### Computed values for point defects in crystals that contain germanium: change in volume per atom and distance to the site's neighbours

Using the unnamed code with HSE12s, the change in volume per atom and distance to the site's neighbours were calculated for 8 point defects in crystals that contain germanium, and the results are gathered in the table.

| crystal | crystal structure | defect | change in volume (%) | mean distance to neighbours (Å) |
|---|---|---|---|---|
| Hf5Ge3 | P6_3/mcm | Sb-doped, cell of 32 atoms | 1.1 | 2.9823 |
| TaGe2 | P6_222 | Sb-doped, cell of 27 atoms | 1.7 | 2.8510 |
| CdGeP2 | I-42d | Pb-doped, cell of 40 atoms | 1.7 | 2.8010 |
| Mo3Ge | Pm-3n | Sb-doped, cell of 32 atoms | 1.3 | 2.7991 |
| BaMgAgGe2 | I-4m2 | Zn-doped, cell of 45 atoms | 0.3 | 2.7609 |
| V3Ge | Pm-3n | As-doped, cell of 32 atoms | -0.3 | 2.6213 |
| Ti4Co7Ge6 | Im-3m | 8.33% Sb | 2.0 | 2.4853 |
| SrNi2Ge | P6_3/mmc | Cu-doped, cell of 32 atoms | 0.8 | 2.4742 |

No obvious connection between the change in volume per atom and the distance to the site's neighbours emerges from these values.